We calculated the transverse speed of sound, bulk modulus and mean nearest-neighbour distance of 6 crystals of space group P6_3/mmc. The method was PET-MAD-S 1.6+D3(BJ), and the program was UPET. The results fill the table below.

| crystal | transverse speed of sound (km/s) | bulk modulus (GPa) | mean nearest-neighbour distance (Å) |
|---|---|---|---|
| ZnMoN2 | 4.1 | 287 | 2.1190 |
| CaMoN2 | 5.1 | 223 | 2.1949 |
| ScN | 4.3 | 160 | 2.1301 |
| NaHgSb | 1.5 | 32 | 3.0055 |
| KHgSb | 1.7 | 26 | 3.0933 |
| CsHgSb | 1.5 | 23 | 3.2148 |

On average, the transverse speed of sound is 1.6 km/s for the 3 crystals that contain antimony, and 4.5 km/s for the others. In most cases, the crystal with the higher transverse speed of sound also has the higher bulk modulus. The tendency does not hold for CaMoN2 and ZnMoN2. With 5.1 km/s against 4.1 km/s, CaMoN2 has the higher transverse speed of sound, but with 223 GPa against 287 GPa, its bulk modulus is lower.